### Sheets that contain copper compared by maximum atomic spin moment and energy above the bulk

Using VASP and the rev-vdW-DF2 method, we computed the maximum atomic spin moment and energy above the bulk for 6 sheets that contain copper, and the table gathers them in one place.

| crystal | form | max. spin moment of an atom (μB) | energy above the bulk (J/m²) |
|---|---|---|---|
| CuSn3O4 | single layer | 0.3 | 0.318 |
| CrCuTe2 | 3 layers | 3.0 | 0.434 |
| FeCuCl4 | 2 layers | 3.7 | 0.226 |
| Cu2ReBr6 | single layer | 2.2 | 0.265 |
| CuCl2 | 5 layers | 0.5 | 0.219 |
| FeCuI4 | single layer | 3.4 | 0.247 |

The maximum atomic spin moment does not appear to follow the energy above the bulk in any clear way for this set of crystals.